## Results for crystals of three elements: density, band gap and mean nearest-neighbour distance

Listed in the table are the density, band gap and mean nearest-neighbour distance of 14 crystals of three elements, computed with r2SCAN using the unnamed code.

```
crystal   structure  density (g/cm³)  band gap (eV)  mean nearest-neighbour distance (Å)
ThGeSe       I4/mmm             8.76          0.000                                2.982
W2MoSi6        C222             8.75          0.000                                2.558
ZrNb5N6       P-6m2             8.16          0.000                                2.211
PdAsSe        P2_13             7.46          0.000                                2.460
In3Ag5O4       C2/m             6.84          0.000                                2.297
CaRh2P2      I4/mmm             6.57          0.000                                2.461
GeSnO4         Pmmm             6.57          1.576                                1.945
MnSnO3          R-3             6.12          0.689                                2.059
NbVSe4       P2_1/c             5.96          0.000                                2.535
In4SeS3       Pm-3m             5.68          0.000                                2.851
ZnCdTe2      Pmn2_1             5.66          1.367                                2.695
ZrSiO4     I4_1/amd             4.63          5.236                                1.709
CaCrO4     I4_1/amd             3.17          2.601                                1.763
SiC2N4        Pn-3m             1.23          4.821                                1.268
```

The mean nearest-neighbour distance runs against the band gap here. In most pairs of crystals, the one with the larger band gap has the smaller mean nearest-neighbour distance. ZnCdTe2 and ZrNb5N6 are an example that does not fit. Although the band gap of ZnCdTe2 is larger (1.367 eV, versus 0.000 eV for ZrNb5N6), its mean nearest-neighbour distance is larger (2.695 Å, versus 2.211 Å). The mean nearest-neighbour distance ranges from 1.268 Å for SiC2N4 up to 2.982 Å for ThGeSe.